This entry covers 13 crystals of space group P31m. Their lattice parameter c and density come from r2SCAN calculations run in GPAW 26.7.0.

| crystal | c (Å) | density (g/cm³) |
|---|---|---|
| GePb6C5 | 6.3220 | 9.37 |
| YIn5N6 | 5.7125 | 6.48 |
| Zn3CdHg2Te3Se3 | 7.1945 | 6.40 |
| Cd3Te2Se | 7.4084 | 5.66 |
| Zn6Te5Se | 6.9878 | 5.63 |
| SiGe8Sn3 | 6.8579 | 5.24 |
| Mg3ZnCd2Te6 | 7.4342 | 4.70 |
| Mg3Zn2CdTe6 | 7.3729 | 4.67 |
| Ca6Bi3Br2Cl | 7.5938 | 4.00 |
| Si8GeSn3 | 6.7122 | 3.81 |
| Al5GaN6 | 5.0337 | 3.75 |
| Al6As3PN2 | 6.0430 | 3.51 |
| Ca6As3Br2Cl | 7.4978 | 2.93 |

Sorting the crystals by lattice parameter c does not bring any clear order into the density. Take Cd3Te2Se and Ca6As3Br2Cl: their lattice parameter c hardly differs (7.4084 Å versus 7.4978 Å), yet their density is 5.66 g/cm³ and 2.93 g/cm³.